rev-vdW-DF2 calculations in VASP 6.6.1 give the change in volume per atom, substitution energy and distance to the site's neighbours of the 10 iodine-doped crystals listed here.

| crystal | crystal structure | defect | change in volume (%) | substitution energy (eV) | mean distance to neighbours (Å) |
|---|---|---|---|---|---|
| Ge2Sb4Te7Se | Pm | I-doped, cell of 28 atoms | 1.20 | 0.0 | 3.1863 |
| AlGe2SbTe5 | P3m1 | I-doped, cell of 36 atoms | 0.90 | −0.1 | 3.1158 |
| ZrSnSeS3 | P3m1 | I-doped, cell of 24 atoms | 1.51 | 0.0 | 2.9642 |
| Sc2Pb2Se5 | P-3m1 | I-doped, cell of 36 atoms | 0.93 | −0.2 | 2.9548 |
| ZrHf3Se5S3 | Cm | I-doped, cell of 24 atoms | 1.53 | 0.2 | 2.9433 |
| Al8Se7S | Pm | I-doped, cell of 32 atoms | 1.28 | 1.3 | 2.8519 |
| ZrTiSeS3 | P3m1 | I-doped, cell of 24 atoms | 2.61 | −0.2 | 2.8415 |
| WMoTe3S | P3m1 | I-doped, cell of 24 atoms | 3.99 | 1.2 | 2.7870 |
| Ga2SeS | R3m | I-doped, cell of 28 atoms | 2.31 | 1.5 | 2.7813 |
| Pt4Se5S3 | P3m1 | I-doped, cell of 36 atoms | 3.78 | 0.8 | 2.7803 |

In most cases, the crystals with the larger change in volume per atom have the smaller distance to the site's neighbours. One exception is I-doped Ge2Sb4Te7Se. Its change in volume per atom is larger than that of I-doped AlGe2SbTe5, 1.20 % against 0.90 %, but its distance to the site's neighbours is larger, 3.1863 Å against 3.1158 Å. The largest distance to the site's neighbours in the table belongs to I-doped Ge2Sb4Te7Se, 3.1863 Å, the smallest to I-doped Pt4Se5S3, 2.7803 Å.